The table lists the mean nearest-neighbour distance, formation energy and density of 15 crystals that contain gallium, all calculated with LDA in SIESTA.

| crystal | mean nearest-neighbour distance (Å) | formation energy (eV/atom) | density (g/cm³) |
|---|---|---|---|
| Ga2In3Sb5 (R3m) | 2.700 | −0.0853 | 5.76 |
| AlGaIn2Sb4 (R3m) | 2.698 | −0.0992 | 5.41 |
| Ga2In4Sb3As3 (P-4m2) | 2.614 | −0.1457 | 5.67 |
| Ga5BAs6 (P3m1) | 2.345 | −0.1782 | 5.33 |
| GaIn5As4N2 (P1) | 2.246 | −0.2206 | 6.13 |
| Ga3InSbAs3 (Cm) | 2.490 | −0.2221 | 5.52 |
| Ga2Ir (P4/mmm) | 2.549 | −0.2478 | 10.84 |
| Ga3As2N (I-4m2) | 2.235 | −0.2708 | 5.70 |
| Ga2B2PN3 (Pmm2) | 1.699 | −0.3206 | 3.77 |
| GaAs (wurtzite) | 2.438 | −0.3212 | 5.37 |
| SrGa2Ir3 (P6/mmm) | 2.634 | −0.4715 | 12.93 |
| GaAlP2 (P-4m2) | 2.352 | −0.5029 | 3.29 |
| GaAlN2 (P3m1) | 1.895 | −1.4346 | 4.84 |
| KGaGeO4 (P6_3) | 1.920 | −2.1317 | 3.87 |
| AlGaPbO4 (Cc) | 1.851 | −2.3236 | 6.21 |

- The formation energy is highest for Ga2In3Sb5 at −0.0853 eV/atom and lowest for AlGaPbO4 at −2.3236 eV/atom.
- In most pairs of crystals, the one with the larger mean nearest-neighbour distance also has the higher formation energy.
- An exception appears between SrGa2Ir3 (mean nearest-neighbour distance 2.634 Å, formation energy −0.4715 eV/atom) and Ga5BAs6 (mean nearest-neighbour distance 2.345 Å, formation energy −0.1782 eV/atom). The mean nearest-neighbour distance is larger for SrGa2Ir3, but its formation energy is lower.
- The mean formation energy is −1.0901 eV/atom for the 4 crystals that contain aluminium and −0.4196 eV/atom for the remaining ones.